Crystals of space group P-62m compared by formation energy and volume per atom

The following table gives calculated formation energy and volume per atom for 12 crystals of space group P-62m. The calculations used LDA and were carried out in Quantum ESPRESSO 7.5.

| crystal | formation energy (eV/atom) | volume per atom (Å³) |
|---|---|---|
| Pt6SiGe2 | -0.479 | 14.6 |
| Mg4AsBr3Cl2 | -1.476 | 25.2 |
| Zr3Al3NiCu2 | -0.562 | 15.5 |
| K5SeCl3 | -1.555 | 40.3 |
| Mg4AsCl5 | -1.588 | 23.8 |
| Hf3Ti2MoN6 | -1.915 | 10.1 |
| Mg4AsBr5 | -1.385 | 27.5 |
| Hf3TiMo2N6 | -1.649 | 10.2 |
| Rb5SeCl3 | -1.539 | 46.4 |
| Zr12MnCoTe4 | -0.614 | 20.1 |
| Cs5SeCl3 | -1.584 | 53.6 |
| Zr6FeTe2 | -0.626 | 20.0 |

No clear trend links volume per atom to formation energy in this set of crystals. The 3 crystals that contain selenium have a mean volume per atom of 46.8 Å³. The others average 18.6 Å³. Of the crystals listed, Cs5SeCl3 has the largest volume per atom (53.6 Å³) and Hf3Ti2MoN6 has the smallest volume per atom (10.1 Å³). A clean group trend appears in K5SeCl3 40.3 Å³, Rb5SeCl3 46.4 Å³, Cs5SeCl3 53.6 Å³: as one element moves down its group, the volume per atom rises step by step.